Calculated values of minimum direct gap and mean nearest-neighbour distance are given below for 8 films that contain germanium. All were obtained with LDA using the unnamed code.

```
crystal,crystal structure,film,minimum direct gap (eV),mean nearest-neighbour distance (Å)
Si3Ge3Sn2C2(11-20),R3m,3.7 Å,0.403,2.093
Si3GeSnC3(11-20),P3m1,6.7 Å,0.587,1.918
Si2Ge3C(100),Imm2,3.6 Å,1.141,1.986
SiGe2C(11-20),R3m,3.5 Å,0.941,1.939
Mg4SiGe(101),P4/mmm,7.2 Å,0.646,2.676
GeO2(0001),P3_121,7.5 Å,2.979,1.744
Si4Ge3C(010),Cm,3.7 Å,0.900,2.062
SiGeN2O(100),P2_1,19.1 Å,3.286,1.677
```

Crystals with a larger minimum direct gap tend to have a smaller mean nearest-neighbour distance. An exception is formed by Si2Ge3C(100) and Si3GeSnC3(11-20): the minimum direct gap of Si2Ge3C(100) (1.141 eV) is larger than that of Si3GeSnC3(11-20) (0.587 eV), yet its mean nearest-neighbour distance (1.986 Å) is larger than that of Si3GeSnC3(11-20) (1.918 Å). For the 5 crystals that contain carbon, the minimum direct gap averages 0.794 eV, whereas the remaining crystals average 2.304 eV.